### Crystals that contain titanium and their computed minimum direct gap and effective hole mass

I calculated the minimum direct gap and effective hole mass of 11 crystals that contain titanium with rSCAN, using VASP 6.6.1, and put the results in the table below. I took the crystal structures from an earlier relaxation with r2SCAN and did not relax them again. The mean atomic mass column comes straight from the chemical formula, not from the calculations.

\begin{tabular}{lrrrr}
\hline
crystal & structure & minimum direct gap (eV) & mean atomic mass (u) & hole mass (mₑ) \\
\hline
MgTiO3 & C2/m & 3.196 & 24 & 2.28 \\
SrTiAl2O6 & P4/mmm & 1.007 & 29 & 0.67 \\
SrTiAl2O6 & R32 & 2.141 & 29 & 1.34 \\
BaTiAl2O6 & P4/mmm & 1.010 & 34 & 1.87 \\
ZrTiO4 & Pmmm & 2.199 & 34 & 2.23 \\
TiRuO3 & R3c & 0.627 & 39 & 1.11 \\
Ba2SrTi3O9 & Cm & 2.776 & 43 & 1.22 \\
ZrTi2Pb3O9 & P4/mmm & 1.958 & 64 & 0.46 \\
ZrTiPb2O6 & P4/mmm & 2.705 & 65 & 0.47 \\
TiSnPb2O6 & I4mm & 3.062 & 68 & 0.65 \\
HfTiPb2O6 & P4/mmm & 1.986 & 74 & 0.47 \\
\hline
\end{tabular}

I get the largest effective hole mass for MgTiO3, 2.28 mₑ, and the smallest effective hole mass for ZrTi2Pb3O9, 0.46 mₑ. As a rough trend, the entries with a larger effective hole mass have a lower mean atomic mass.

One case that doesn't fit is BaTiAl2O6 compared with SrTiAl2O6 (P4/mmm). The effective hole mass of BaTiAl2O6 is 1.87 mₑ and that of SrTiAl2O6 (P4/mmm) is 0.67 mₑ, but the mean atomic mass of BaTiAl2O6 (34 u) is higher than the 29 u of SrTiAl2O6 (P4/mmm). The mean effective hole mass is 0.51 mₑ among the 4 crystals that contain lead, against 1.53 mₑ among those that don't.